Results for point defects in crystals that contain aluminium: maximum gap near the Fermi level and maximum atomic spin moment

Calculations with HSE06@PBE, carried out in GPAW 26.7.0, provide the maximum gap near the Fermi level and maximum atomic spin moment of the 20 point defects in crystals that contain aluminium listed below. All crystal structures had been relaxed with PBE before the present calculations were made.

```json
[
  {"crystal": "AlIn3N4", "crystal structure": "Pm", "defect": "In vacancy (site 2 of 3), cell of 31 atoms", "max. gap near the Fermi level (eV)": 0.5, "max. spin moment of an atom (μB)": 0.24},
  {"crystal": "AlGa3InN5", "crystal structure": "Cm", "defect": "Ga vacancy (site 3 of 3), cell of 29 atoms", "max. gap near the Fermi level (eV)": 0.7, "max. spin moment of an atom (μB)": 0.24},
  {"crystal": "AlGa2N3", "crystal structure": "P3m1", "defect": "Ga interstitial, cell of 37 atoms", "max. gap near the Fermi level (eV)": 1.1, "max. spin moment of an atom (μB)": 0.17},
  {"crystal": "AlGa5N6", "crystal structure": "P31m", "defect": "Ga vacancy (site 2 of 2), cell of 35 atoms", "max. gap near the Fermi level (eV)": 1.4, "max. spin moment of an atom (μB)": 0.24},
  {"crystal": "Al2GaP3", "crystal structure": "Cm", "defect": "Al vacancy (site 4 of 4), cell of 23 atoms", "max. gap near the Fermi level (eV)": 1.5, "max. spin moment of an atom (μB)": 0.19},
  {"crystal": "Al3BiO6", "crystal structure": "R3", "defect": "Sn-doped, cell of 40 atoms", "max. gap near the Fermi level (eV)": 1.7, "max. spin moment of an atom (μB)": 0.26},
  {"crystal": "GaAlN2", "crystal structure": "P3m1", "defect": "Al vacancy, cell of 35 atoms", "max. gap near the Fermi level (eV)": 2.0, "max. spin moment of an atom (μB)": 0.24},
  {"crystal": "Al2Ga3InN6", "crystal structure": "Cm", "defect": "N interstitial, cell of 25 atoms", "max. gap near the Fermi level (eV)": 2.0, "max. spin moment of an atom (μB)": 0.22},
  {"crystal": "AlGa5Se6", "crystal structure": "–", "defect": "Ga vacancy (site 3 of 3), sheet, cell of 35 atoms", "max. gap near the Fermi level (eV)": 2.1, "max. spin moment of an atom (μB)": 0.15},
  {"crystal": "AlGaB4N6", "crystal structure": "P3m1", "defect": "Ge-doped, cell of 48 atoms", "max. gap near the Fermi level (eV)": 2.1, "max. spin moment of an atom (μB)": 0.17},
  {"crystal": "KAlMo2O8", "crystal structure": "P-3m1", "defect": "Mo interstitial, cell of 37 atoms", "max. gap near the Fermi level (eV)": 2.6, "max. spin moment of an atom (μB)": 1.66},
  {"crystal": "Al2P3H3O9", "crystal structure": "P6_3/m", "defect": "Cl-doped, cell of 34 atoms", "max. gap near the Fermi level (eV)": 2.6, "max. spin moment of an atom (μB)": 0.25},
  {"crystal": "ZnAl6SiN8", "crystal structure": "Pm", "defect": "C-doped, cell of 32 atoms", "max. gap near the Fermi level (eV)": 2.6, "max. spin moment of an atom (μB)": 0.17},
  {"crystal": "AlN", "crystal structure": "wurtzite", "defect": "Al vacancy, cell of 35 atoms", "max. gap near the Fermi level (eV)": 3.0, "max. spin moment of an atom (μB)": 0.22},
  {"crystal": "Mg4NbAlO8", "crystal structure": "I-4", "defect": "Mg vacancy, cell of 27 atoms", "max. gap near the Fermi level (eV)": 3.2, "max. spin moment of an atom (μB)": 0.42},
  {"crystal": "AlGaO3", "crystal structure": "Cm", "defect": "N-doped, cell of 30 atoms", "max. gap near the Fermi level (eV)": 3.4, "max. spin moment of an atom (μB)": 0.29},
  {"crystal": "Al3GaO6", "crystal structure": "Cm", "defect": "Al vacancy (site 2 of 3), cell of 29 atoms", "max. gap near the Fermi level (eV)": 3.6, "max. spin moment of an atom (μB)": 0.44},
  {"crystal": "Al2O3", "crystal structure": "R-3c", "defect": "Si-doped, cell of 40 atoms", "max. gap near the Fermi level (eV)": 5.1, "max. spin moment of an atom (μB)": 0.36},
  {"crystal": "Al2SiO5", "crystal structure": "Pnnm", "defect": "Zn-doped, cell of 32 atoms", "max. gap near the Fermi level (eV)": 5.5, "max. spin moment of an atom (μB)": 0.12},
  {"crystal": "AlF3", "crystal structure": "ReO3 type", "defect": "F vacancy, cell of 31 atoms", "max. gap near the Fermi level (eV)": 6.2, "max. spin moment of an atom (μB)": 0.10}
]
```

The largest maximum atomic spin moment in the table belongs to the Mo interstitial in KAlMo2O8 (1.66 μB). The smallest belongs to the F vacancy in AlF3 (0.10 μB). The maximum gap near the Fermi level and the maximum atomic spin moment of these crystals do not appear to be related in any clear way.